Table of change in volume per atom and distance to the site's neighbours for point defects in crystals that contain platinum

Below are 19 point defects in crystals that contain platinum with their change in volume per atom and distance to the site's neighbours, each calculated with r2SCAN using the unnamed code.

\begin{tabular}{lrrrr}
\hline
crystal & crystal structure & defect & change in volume (\%) & mean distance to neighbours (Å) \\
\hline
Au3Pt5 & I4/mmm & Ag-doped, cell of 32 atoms & -0.120 & 2.82 \\
LuScPt2Bi2 & R3m & Zn-doped, cell of 24 atoms & 1.231 & 2.90 \\
Y3Pt4 & R-3 & Ag-doped, cell of 28 atoms & 0.499 & 2.93 \\
NiPtGe & Pmmn & 25\% Cu & 1.199 & 2.67 \\
Ni2Pt2Si3Ge & P4mm & Ga-doped, −2\% biaxial strain in the (001) plane, cell of 32 atoms & 0.373 & 2.64 \\
PaPt3 & P6\_3/mmc & Zr-doped, cell of 24 atoms & -1.542 & 2.90 \\
MnPt3 & Cu3Au type & Pb-doped, cell of 32 atoms & 2.050 & 2.85 \\
PdPtGe & Pm & Bi-doped, cell of 27 atoms & 2.749 & 2.80 \\
Pt2SiGe & Pm & 12.5\% Sb & 1.782 & 2.79 \\
AgPt3 & Cu3Au type & 16.7\% Ga & -0.687 & 2.80 \\
Mn3Co3Pt2 & P4mm & 25\% Au & 0.958 & 2.67 \\
MgPt5P & P4/mmm & S-doped, cell of 28 atoms & 0.307 & 2.46 \\
PtS & P4\_2/mmc & Sn-doped, cell of 32 atoms & 2.128 & 2.51 \\
NiPd2Pt5Si8 & Pm & 6.25\% Ga & 0.287 & 2.61 \\
ThPt2 & cubic Laves & Lu-doped, cell of 24 atoms & -1.055 & 3.24 \\
CoPtO2 & R-3m & Cu-doped, cell of 28 atoms & -0.672 & 1.96 \\
Cs2PtI6 & Fm-3m & 4.17\% Te & -0.636 & 2.65 \\
TiPt3 & Cu3Au type & Sc-doped, cell of 32 atoms & 0.523 & 2.81 \\
In2Pt & antifluorite & 6.25\% Sn & 1.554 & 2.98 \\
\hline
\end{tabular}

The distance to the site's neighbours does not follow the change in volume per atom in any clear way here. Lu-doped ThPt2 has the largest distance to the site's neighbours in the table (3.24 Å), and Cu-doped CoPtO2 has the smallest (1.96 Å).